Crystals that contain germanium compared by Fermi velocity and mean nearest-neighbour distance

The table below lists the Fermi velocity and mean nearest-neighbour distance of 7 crystals that contain germanium, as calculated with PBEsol in GPAW. The column giving the mean atomic mass follows from the formula and therefore carries no computational uncertainty.

| crystal | mean Fermi velocity (×10⁵ m/s) | mean nearest-neighbour distance (Å) | mean atomic mass (u) |
|---|---|---|---|
| Ge2Sn (I4/mmm) | 12.194 | 2.89 | 88.0 |
| InCdGe (half-Heusler) | 8.584 | 2.87 | 100.0 |
| MgCdGe (I-4m2) | 8.651 | 2.79 | 69.8 |
| AgPd2Ge (Heusler) | 6.985 | 2.70 | 98.3 |
| Ta2GeTe (Imm2) | 3.738 | 2.66 | 140.5 |
| TiGe (rock salt) | 3.577 | 2.56 | 60.2 |
| GeSn2C (Cm) | 6.168 | 2.31 | 80.5 |

Among the crystals listed, Ge2Sn has the largest mean nearest-neighbour distance, at 2.89 Å, and GeSn2C the smallest, at 2.31 Å. In general, a larger mean nearest-neighbour distance goes together with a higher Fermi velocity in this set, although the relation is not strict.

The tendency does not hold for InCdGe and MgCdGe. With a mean nearest-neighbour distance of 2.87 Å, InCdGe exceeds MgCdGe (2.79 Å) in this respect, but its Fermi velocity of 8.584 ×10⁵ m/s is lower than that of MgCdGe, which is 8.651 ×10⁵ m/s. With almost equal mean nearest-neighbour distance, namely 2.89 Å for Ge2Sn and 2.87 Å for InCdGe, the two crystals nevertheless show a clear difference in Fermi velocity: 12.194 ×10⁵ m/s and 8.584 ×10⁵ m/s.